A table of minimum optical phonon frequency, mean nearest-neighbour distance, maximum zone-centre phonon frequency without LO shift and minimum direct gap for crystals that contain germanium

Calculated values of minimum optical phonon frequency, mean nearest-neighbour distance, maximum zone-centre phonon frequency without LO shift and minimum direct gap for 7 crystals that contain germanium are collected in the table. All calculations used LDA and were run in CP2K 2026.2.

```
crystal       structure  min. optical phonon at Γ (cm⁻¹)  mean nearest-neighbour distance (Å)  max. phonon at Γ, no LO shift (cm⁻¹)  minimum direct gap (eV)
Si5Ge             I-4m2                            114.1                               2.3413                                   506                      0.6
Si2Ge              C2/m                            103.6                               2.3428                                   510                      1.0
SiGe2              Imm2                             89.6                               2.3791                                   411                      1.0
Si5Ge3             Amm2                             78.6                               2.3523                                   489                      0.5
Zn2SiGeSe6           R3                             55.2                               2.3873                                   369                      0.4
GeSnO2           P4/nmm                             43.9                               2.1261                                   550                      1.9
Rb2Ge2Br3Cl3      P-4m2                           -108.7                               2.8089                                   214                      0.2
```

Crystals with a larger minimum direct gap tend to have a higher maximum zone-centre phonon frequency without LO shift as well. Compared with Si5Ge, SiGe2 has a larger minimum direct gap (1.0 eV against 0.6 eV) but a lower maximum zone-centre phonon frequency without LO shift (411 cm⁻¹ against 506 cm⁻¹), contrary to the trend. GeSnO2 has the largest minimum direct gap in the table, at 1.9 eV, and Rb2Ge2Br3Cl3 the smallest, at 0.2 eV.

Negative entries in the phonon table denote imaginary frequencies. Any such entry indicates that the structure is unstable in the given form.